Birefringence and minimum direct gap of crystals of space group I-42m that contain oxygen

For this part of the report we calculated the birefringence and minimum direct gap of 16 crystals of space group I-42m that contain oxygen using PBEsol in VASP 6.6.1, and the results are collected in the table.

```
crystal     birefringence, extraordinary less ordinary index  minimum direct gap (eV)
ZrTi3O8                                              -0.3459                    2.538
HfTi3O8                                              -0.3403                    2.536
Hf3SnO8                                              -0.0973                    3.759
ZrHf2GeO8                                            -0.0746                    4.352
Al4CN2O                                              -0.0150                    2.396
Ba6SiGeO10                                           -0.0095                    3.126
Na3VO4                                               -0.0031                    4.058
Rb2KTaO8                                              0.0003                    3.327
Rb3TaO8                                               0.0066                    3.343
KNa2AsO4                                              0.0090                    3.781
SrCaTi2O6                                             0.0119                    2.208
K3TaO8                                                0.0150                    3.322
NaLaTi2O6                                             0.0231                    2.084
BaSrHf2O6                                             0.0233                    3.877
BaSrZr2O6                                             0.0273                    3.524
SrZrAl2O6                                             0.0712                    2.818
```

Looking at the minimum direct gap, the two ends are ZrHf2GeO8 (4.352 eV) and NaLaTi2O6 (2.084 eV). Comparing the birefringence with the minimum direct gap does not show a clear pattern for these crystals. NaLaTi2O6 and BaSrHf2O6 have nearly the same birefringence (0.0231 and 0.0233), but their minimum direct gaps are clearly different (2.084 eV and 3.877 eV).